# Effective electron mass, formation energy and band gap across crystals of space group C222 that contain oxygen

Listed here are 18 crystals of space group C222 that contain oxygen, each with its effective electron mass, formation energy and band gap as calculated in VASP at the r2SCAN level. These results say nothing about whether every crystal listed here can be synthesised, and some are known only from calculations.

| crystal | electron mass (mₑ) | formation energy (eV/atom) | band gap (eV) |
|---|---|---|---|
| Si3Sn9O16 | 0.5 | -1.86 | 1.509 |
| Ge3Sn9O16 | 0.5 | -1.58 | 1.782 |
| HfTi3O8 | 0.7 | -3.49 | 2.697 |
| HfSn3O8 | 0.3 | -2.32 | 3.180 |
| Ge2SnO6 | 0.4 | -1.61 | 3.233 |
| Zr2HfTiO8 | 0.9 | -3.68 | 3.432 |
| ZrHf2TiO8 | 1.0 | -3.71 | 3.459 |
| Hf3TiO8 | 1.0 | -3.75 | 3.498 |
| Zr2TiSnO8 | 3.2 | -3.15 | 3.629 |
| Ti2SnO6 | 1.4 | -2.61 | 4.069 |
| HfSi2GeO8 | 0.6 | -2.70 | 4.285 |
| ZrHf2SiO8 | 0.8 | -3.50 | 4.517 |
| Zr2HfSnO8 | 1.0 | -3.30 | 4.688 |
| Hf3SnO8 | 0.8 | -3.37 | 4.800 |
| ZrHf3O8 | 0.6 | -3.86 | 4.840 |
| Hf2GeO6 | 0.6 | -2.94 | 4.952 |
| Zr2GeO6 | 0.7 | -2.85 | 5.046 |
| Si2CO6 | 0.5 | -2.27 | 6.676 |

Of all the crystals in the table, Si2CO6 has the largest band gap at 6.676 eV, while Si3Sn9O16 has the smallest at 1.509 eV. In this table the formation energy and the band gap show no clear relation to each other.